# Crystals that contain phosphorus compared by mean nearest-neighbour distance and formation energy

Listed below are 8 crystals that contain phosphorus together with their mean nearest-neighbour distance and formation energy, as calculated in SevenNet at the SevenNet-l3i5+D3(BJ) level.

```
crystal           mean nearest-neighbour distance (Å)  formation energy (eV/atom)
NbPO5 (P4/nmm)                                  1.609                       −2.42
AuAsP2S7 (C2)                                   2.084                       −0.17
Cu3PS4 (Pmn2_1)                                 2.143                       −0.35
Al3Ga5As4P4 (Cm)                                2.377                       −0.42
ZnPbP2 (I-42d)                                  2.447                        0.08
Al3In5As4P4 (Cm)                                2.475                       −0.29
Sr4P2O (I4/mmm)                                 2.679                       −1.61
Ba2PCl (R-3m)                                   3.216                       −1.77
```

Knowing the mean nearest-neighbour distance of a crystal here tells us little about its formation energy. For the formation energy, the extremes are ZnPbP2 (0.08 eV/atom) and NbPO5 (−2.42 eV/atom), the former being the highest and the latter the lowest.